Table of films with (100) faces with ionisation energy, electron affinity and band gap

This table holds ionisation energy, electron affinity and band gap of 8 films with (100) faces. None of it is measured. I calculated everything with PBE in CP2K 2026.2. All structures had been relaxed with r2SCAN first.

```
crystal,crystal structure,film,ionisation energy (eV),electron affinity (eV),band gap (eV)
AlGa2As3(100),Imm2,6.0 Å,5.14,4.8,0.3
KMgBi(100),P4/nmm,4.9 Å,3.06,2.3,0.8
Si5Ge(100),Imm2,"5.8 Å, H-capped",4.82,3.2,1.6
AlIn2As3(100),I-4m2,4.2 Å,5.22,3.6,1.6
Al2BAsP2(100),Imm2,3.7 Å,5.73,3.8,1.9
HfO2(100),C2/m,18.9 Å,5.64,2.1,3.5
Al2O3(100),C2/m,11.6 Å,7.09,2.5,4.6
BaClF(100),P4/nmm,10.9 Å,6.00,1.1,4.9
```

The band gap is largest for BaClF(100), with 4.9 eV, and smallest for AlGa2As3(100), with 0.3 eV. Where the ionisation energy is higher, the band gap is mostly larger as well. One exception: AlGa2As3(100) has a higher ionisation energy than KMgBi(100), 5.14 eV against 3.06 eV, but its band gap is smaller, 0.3 eV against 0.8 eV. I split the table: 3 crystals contain arsenic, with a mean band gap of 1.3 eV. The rest have a mean of 3.1 eV.